Calculated mean nearest-neighbour distance, energy above the bulk and band gap for 6 sheets that contain selenium. Method: PBEsol+D3. Code: GPAW.

| crystal | form | mean nearest-neighbour distance (Å) | energy above the bulk (J/m²) | band gap (eV) |
|---|---|---|---|---|
| BiSbTe2Se | 2 layers | 2.9567 | 0.6 | 0.4 |
| SnSeS | 4 layers | 2.6216 | 0.4 | 0.5 |
| SnSe2 | single layer | 2.7017 | 0.4 | 0.7 |
| Ga2TeSe | single layer | 2.4905 | 0.3 | 1.3 |
| GaTlTeSe | single layer | 2.6306 | 0.4 | 1.4 |
| Al2SeS | single layer | 2.3760 | 0.3 | 2.0 |

Sorting by mean nearest-neighbour distance roughly sorts by energy above the bulk too. A larger mean nearest-neighbour distance mostly goes with a higher energy above the bulk. The mean nearest-neighbour distance of BiSbTe2Se is the largest here, 2.9567 Å. That of Al2SeS is the smallest, 2.3760 Å.